# Calculated elastic constant C13, elastic constant C33 and mean nearest-neighbour distance of crystals that contain strontium

Calculated values of elastic constant C13, elastic constant C33 and mean nearest-neighbour distance follow for 10 crystals that contain strontium. Method: PBEsol. Program: VASP. Some of these crystals exist only on paper. Calculations of this sort do not show whether they can all be made.

| crystal | structure | C13 (GPa) | C33 (GPa) | mean nearest-neighbour distance (Å) |
|---|---|---|---|---|
| BaSr2Ti3O9 | P-3m1 | 104.55 | 339 | 2.1182 |
| Sr2ZrSnO6 | P4/mmm | 79.70 | 319 | 2.2115 |
| SrCa3O4 | R-3m | 65.20 | 207 | 2.4217 |
| SrAg2Ge2 | I4/mmm | 58.04 | 125 | 2.7112 |
| Sr2ZnP2 | I4/mmm | 7.34 | 96 | 2.5131 |
| SrAg2Se2 | P-3m1 | 39.48 | 86 | 2.7768 |
| SrBi2O6 | P-31m | 47.97 | 81 | 2.1702 |
| SrAlSiH | P3m1 | 25.25 | 59 | 2.1160 |
| BaSrHgAs2 | P3m1 | 30.76 | 47 | 2.9870 |
| SrAl2H2 | P-3m1 | 22.24 | 46 | 1.9095 |

The mean nearest-neighbour distance ranges from 1.9095 Å for SrAl2H2 to 2.9870 Å for BaSrHgAs2. The mean nearest-neighbour distance and the elastic constant C33 show no obvious connection here. BaSr2Ti3O9 (2.1182 Å) and SrAlSiH (2.1160 Å) are close in mean nearest-neighbour distance, yet their elastic constant C33 values, 339 GPa and 59 GPa, differ clearly.